The elastic constant C44 and lattice parameter a of 19 crystals of space group Pm-3m that contain oxygen were calculated with MACE-MPA-0, using MACE, and are given in the table.

| crystal | C44 (GPa) | a (Å) |
|---|---|---|
| K3AuO | 9.0 | 5.270 |
| Ag3IO | 9.5 | 4.628 |
| SbO | 20.4 | 4.676 |
| Ba3SnO | 23.5 | 5.493 |
| Sr3ZnO | 28.1 | 5.186 |
| La3MgO | 31.1 | 5.098 |
| La3InO | 36.1 | 5.064 |
| Sr3PbO | 38.5 | 5.190 |
| Ca3SiO | 43.3 | 4.767 |
| Ca3PbO | 47.7 | 4.906 |
| Eu3CdO4 | 50.6 | 5.018 |
| Eu3CoO4 | 52.6 | 4.927 |
| Y3AlO | 55.5 | 4.759 |
| Y3ScO | 61.3 | 4.894 |
| Sc4O | 71.2 | 4.566 |
| Ti4O | 76.9 | 4.106 |
| Hf4O | 80.5 | 4.478 |
| Mg3CdO4 | 91.0 | 4.442 |
| Mg3CuO4 | 111.8 | 4.249 |

On the whole, lattice parameter a runs against elastic constant C44: the higher the elastic constant C44, the smaller the lattice parameter a, with exceptions. Compare Eu3CdO4 and Ag3IO. Eu3CdO4 has a higher elastic constant C44 (50.6 GPa vs 9.5 GPa), but its lattice parameter a is larger: 5.018 Å vs 4.628 Å.

The highest elastic constant C44 belongs to Mg3CuO4 (111.8 GPa), the lowest elastic constant C44 to K3AuO (9.0 GPa). The 3 crystals that contain magnesium have a mean elastic constant C44 of 78.0 GPa, the rest 44.0 GPa.